Crystals of space group R32 compared by mean nearest-neighbour distance, band gap and density

Below are mean nearest-neighbour distance, band gap and density of 8 crystals of space group R32. None of the values is measured. They were computed in VASP with PBEsol.

```
crystal,mean nearest-neighbour distance (Å),band gap (eV),density (g/cm³)
NaLi3Ta4O12,2.00,3.1,7.3
La2ZrPbO6,2.17,1.8,6.6
GaIn3O6,2.05,1.3,7.1
BaAl2SnO6,2.00,0.3,6.1
RhRu5,2.63,0.0,12.6
InAu5,2.89,0.0,17.3
Zr3Ta2Al,2.99,0.0,9.4
CeLu2YO6,2.17,0.0,8.1
```

- A mean band gap of 1.3 eV holds for the 5 crystals that contain oxygen. The remaining ones average 0.0 eV.
- The band gap and the mean nearest-neighbour distance tend to move in opposite directions. Crystals with a larger band gap mostly have a smaller mean nearest-neighbour distance.
- La2ZrPbO6 goes against this trend. Its band gap is larger than that of BaAl2SnO6, 1.8 eV against 0.3 eV. Yet its mean nearest-neighbour distance is larger, 2.17 Å against 2.00 Å.

Band gaps calculated with PBEsol are usually smaller than measured ones.